**Point defects in crystals that contain scandium: gap between filled and empty levels and defect formation energy**

We look at 15 point defects in crystals that contain scandium. Their gap between filled and empty levels and defect formation energy were calculated with PBEsol. The code was VASP.

| crystal | crystal structure | defect | gap between filled and empty levels (eV) | defect formation energy (eV) |
|---|---|---|---|---|
| ScInCu2O4 | P-3m1 | Sc vacancy, cell of 31 atoms | 0.000 | 11.1 |
| YSc2Al2N5 | R3m | Sc vacancy (site 1 of 2), cell of 39 atoms | 0.000 | 9.8 |
| Sc2SnPbO6 | R3 | Sc vacancy (site 2 of 2), cell of 29 atoms | 0.000 | 9.6 |
| ScZnAlO4 | R3m | Zn vacancy, cell of 27 atoms | 0.000 | 5.9 |
| ScGaIn2O6 | R3 | In-on-Sc antisite, cell of 40 atoms | 2.174 | 4.8 |
| ScAl2GaN4 | Pm | N vacancy (next to 1 Al, 1 Ga and 2 Sc), +3% biaxial strain in the (010) plane, cell of 31 atoms | 0.228 | 3.8 |
| ScAlGaInN4 | P2/m | In-on-Al antisite, cell of 32 atoms | 1.894 | 3.4 |
| Sc3Ga2N5 | C2/m | N vacancy (site 3 of 3), cell of 29 atoms | 0.000 | 3.1 |
| YScInN3 | P3m1 | N interstitial, cell of 25 atoms | 0.000 | 2.7 |
| LaScO3 | Pnma | La-on-Sc antisite, cell of 40 atoms | 3.773 | 2.5 |
| YScN2 | P3m1 | N interstitial, cell of 37 atoms | 0.000 | 2.4 |
| ScNiSb | half-Heusler | Ni vacancy, cell of 23 atoms | 0.000 | 1.2 |
| Y3Sc5N8 | Pmm2 | Sc-on-Y antisite (site 1 of 2), cell of 32 atoms | 0.000 | -0.5 |
| ScAlN2 | P4/mmm | Sc-on-Al antisite, cell of 32 atoms | 0.448 | -2.1 |
| ScInN2 | R-3m | Sc-on-In antisite, cell of 28 atoms | 1.682 | -4.4 |

Knowing the gap between filled and empty levels of a crystal here does not help to guess its defect formation energy. The defect formation energy ranges from -4.4 eV for the Sc-on-In antisite in ScInN2 to 11.1 eV for the Sc vacancy in ScInCu2O4.

Two conventions apply. The defects are neutral, and atoms are exchanged with the pure elements.